## Crystals with the rock-salt structure: heat capacity at 300 K, formation energy and lattice parameter a

Below are the heat capacity at 300 K, formation energy and lattice parameter a of 14 crystals with the rock-salt structure. All values were calculated with PBEsol using VASP 6.6.1.

```
crystal,isobaric heat capacity at 300 K (J/(K·mol of atoms)),formation energy (eV/atom),a (Å)
CsCl,25.91,-2.01,6.90
KCl,25.56,-1.98,6.25
ScP,22.34,-1.54,5.25
RbCl,25.81,-1.98,6.54
YS,23.48,-2.14,5.46
LaBi,24.88,-1.06,6.55
YAs,24.16,-1.59,5.75
RbBr,26.14,-1.86,6.85
LiCl,24.49,-1.88,5.06
TiN,18.71,-1.95,4.21
ScBi,24.56,-0.73,5.94
LuS,23.58,-2.01,5.32
NaCl,25.15,-1.84,5.59
ScS,23.17,-2.00,5.15
```

In most cases, the crystals whose lattice parameter a is larger also have a higher heat capacity at 300 K. One exception is YS: its lattice parameter a is larger than that of LiCl (5.46 Å against 5.06 Å), yet its heat capacity at 300 K is lower (23.48 J/(K·mol of atoms) against 24.49 J/(K·mol of atoms)). Another such case involves LaBi and KCl. Although the lattice parameter a of LaBi (6.55 Å) is larger than that of KCl (6.25 Å), the heat capacity at 300 K of LaBi is lower, at 24.88 J/(K·mol of atoms) compared with 25.56 J/(K·mol of atoms).